Using GPAW with PBE, we calculated the ionisation energy, band gap, surface energy and electron affinity of 8 films that contain oxygen. The table summarizes the values.

```
crystal	crystal structure	film	ionisation energy (eV)	band gap (eV)	surface energy (J/m²)	electron affinity (eV)
TiO2(001)	P2_1/c	7.5 Å	7.6	2.8	0.5	4.8
HfTiO4(100)	P-42_1m	7.1 Å	7.6	2.6	0.9	5.0
GeO2(001)	P4_32_12	5.5 Å	8.1	2.0	1.4	6.1
Ta2O5(110)	Cmmm	7.4 Å	6.7	2.8	0.5	3.9
TeO3(100)	Pnma	7.9 Å	8.9	0.7	1.1	8.2
ZrO2(001)	P2_1/c	8.0 Å	7.1	3.9	1.1	3.2
ScInO3(11-20)	R3c	10.9 Å	6.6	1.9	1.4	4.7
SnO2(001)	Pbcn	10.6 Å	7.3	0.5	1.4	6.8
```

The band gap and the electron affinity mostly move in opposite directions. A crystal with a larger band gap usually has a smaller electron affinity. One exception: HfTiO4(100) has a larger band gap than ScInO3(11-20) (2.6 eV against 1.9 eV), while the electron affinity of HfTiO4(100) is larger (5.0 eV against 4.7 eV).